## Calculated band gaps of crystals that contain barium

Calculations with HSE06@PBE in GPAW 26.7.0 gave the band gaps of 10 crystals that contain barium. The table shows the results. The geometries come from an earlier relaxation with rev-vdW-DF2. The formula alone gives the mean atomic mass. No calculation is needed for it.

| crystal | structure | band gap (eV) | mean atomic mass (u) |
|---|---|---|---|
| BaPb2C2O6F2 | R-3m | 5.3 | 54.60 |
| BaGeF4 | P4/nmm | 5.2 | 47.66 |
| BaSn2PbF8 | C2/m | 5.0 | 61.16 |
| BaIBr | P3m1 | 4.9 | 114.71 |
| BaSnF4 | P4/nmm | 4.4 | 55.34 |
| BaGeCl4 | P4/nmm | 4.0 | 58.63 |
| BaO | rock salt | 3.4 | 76.66 |
| BaPbO2 | Pma2 | 2.6 | 94.13 |
| BaSnO2 | P4/nmm | 2.5 | 72.01 |
| Ba3SnI8 | P3m1 | 2.3 | 128.83 |

There is an inverse trend between the mean atomic mass and the band gap. Crystals with a higher mean atomic mass mostly show a smaller band gap. BaIBr and BaSnO2 go against this trend. BaIBr has the higher mean atomic mass of the two, 114.71 u against 72.01 u. Yet its band gap is larger: 4.9 eV against 2.5 eV. BaSn2PbF8 and BaSnF4 are another exception. BaSn2PbF8 has the higher mean atomic mass, with 61.16 u against 55.34 u. Yet its band gap is larger than that of BaSnF4, with 5.0 eV against 4.4 eV. The 4 crystals that contain fluorine have a mean band gap of 5.0 eV. The others have a mean of 3.3 eV. The smallest band gap belongs to Ba3SnI8 (2.3 eV). The largest belongs to BaPb2C2O6F2 (5.3 eV).